**Calculated values of mean nearest-neighbour distance, maximum atomic spin moment and density across crystals of space group Pmmm**

Using the unnamed code at the PBE level, we calculated the mean nearest-neighbour distance, maximum atomic spin moment and density of 8 crystals of space group Pmmm. The results are tabulated below. The calculations do not produce the mean atomic mass, which is determined by the formula of each crystal.

```
crystal        mean atomic mass (u)  mean nearest-neighbour distance (Å)  max. spin moment of an atom (μB)  density (g/cm³)
MnCoNiPd                         70                                 2.61                               3.4            9.117
FeCoNi2Pd2Pt2                   104                                 2.65                               3.2           12.802
FePt3                           160                                 2.72                               3.2           17.811
Fe2PdPt                         103                                 2.69                               3.0           12.297
Fe6Co5Ni                         57                                 2.46                               2.8            8.268
BaSrZrMnO6                       47                                 2.14                               2.4            5.883
TaMnB4                           47                                 1.94                               2.2            8.998
TiV3O8                           27                                 1.93                               0.9            4.482
```

As a rule, though not in every case, the density is higher where the mean atomic mass is higher. Compare Fe6Co5Ni with TaMnB4: the former has the higher mean atomic mass, at 57 u against 47 u, but its density of 8.268 g/cm³ is lower than the 8.998 g/cm³ of TaMnB4. Fe6Co5Ni has the heavier atoms, yet TaMnB4 is the denser crystal. This comes from the larger volume per atom of Fe6Co5Ni, 11.52 Å³ against 8.59 Å³.